### Calculated mean nearest-neighbour distances for crystals that contain molybdenum

The following table holds calculated values of the mean nearest-neighbour distances for 14 crystals that contain molybdenum. The calculations were done with rev-vdW-DF2 in VASP. No calculation was needed for the mean atomic mass, since it follows from the formula.

```
crystal             mean nearest-neighbour distance (Å)  mean atomic mass (u)
Mo4Te2Se3S3 (P3m1)                                 2.52                 81.01
TaWMo2S8 (Imm2)                                    2.42                 67.76
Hf2MoTe3S3 (Cm)                                    2.59                103.55
ReMo3S8 (Pmm2)                                     2.40                 60.88
WMo3Te7Se (Pm)                                     2.72                120.32
MoSn3Te4Se4 (P3m1)                                 2.83                106.53
WMoTe4 (Cc)                                        2.73                131.70
TiTaMo2Te8 (Pmm2)                                  2.76                120.13
Mo4Te5Se2S (Cm)                                    2.59                100.98
PtMoTe2Se2 (P3m1)                                  2.61                117.36
NbMoTe4 (P-6m2)                                    2.77                116.54
Mo2SeS3 (C2/m)                                     2.43                 61.18
WMo3Te4Se4 (P-6m2)                                 2.63                108.16
PtMo3Te3Se4S (Pm)                                  2.54                101.14
```

The mean nearest-neighbour distance ranges from 2.40 Å for ReMo3S8 to 2.83 Å for MoSn3Te4Se4. Where the mean nearest-neighbour distance is larger, the mean atomic mass is mostly higher too. Against this tendency, MoSn3Te4Se4 has a larger mean nearest-neighbour distance than WMo3Te7Se (2.83 Å against 2.72 Å) and still a lower mean atomic mass (106.53 u against 120.32 u).